Given below are band gaps of 11 crystals that contain sulfur, as calculated with HSE06@PBE using GPAW 26.7.0. A note on structures. These were relaxed with r2SCAN before the calculations here. A note on the mass column. No calculation is needed for it. It comes from the chemical formula alone. A word of caution. These calculations do not show whether a crystal can be made. Some of the crystals here exist only on paper.

\begin{tabular}{lrrr}
\hline
crystal & structure & band gap (eV) & mean atomic mass (u) \\
\hline
Pb6Te3Se2S & C2/m & 0.91 & 151.3 \\
GePbTeS & R3m & 1.00 & 109.9 \\
Ta2Nb4S15 & Cm & 1.14 & 57.8 \\
Cd6Se5S & Cm & 1.38 & 91.8 \\
Sn2SeS3 & Imm2 & 1.45 & 68.8 \\
ZnCd2Se2S & I-4m2 & 1.70 & 80.0 \\
LiTaS3 & R3c & 1.86 & 56.8 \\
CdS & zinc blende & 1.98 & 72.2 \\
Na2SrSnS4 & I-42m & 3.45 & 47.6 \\
MgZnS2 & Cm & 3.95 & 38.5 \\
Na2SO4 & Fddd & 7.16 & 20.3 \\
\hline
\end{tabular}

Start with the extremes. Na2SO4 has the largest band gap in the table, at 7.16 eV. Pb6Te3Se2S has the smallest, at 0.91 eV. A rough rule holds in this set. A higher mean atomic mass tends to come with a smaller band gap. Treat it as a tendency only. The trend does not hold for every pair. Compare ZnCd2Se2S with Ta2Nb4S15. The mean atomic mass of ZnCd2Se2S is 80.0 u, that of Ta2Nb4S15 is 57.8 u. But the band gap of ZnCd2Se2S is larger, at 1.70 eV against 1.14 eV.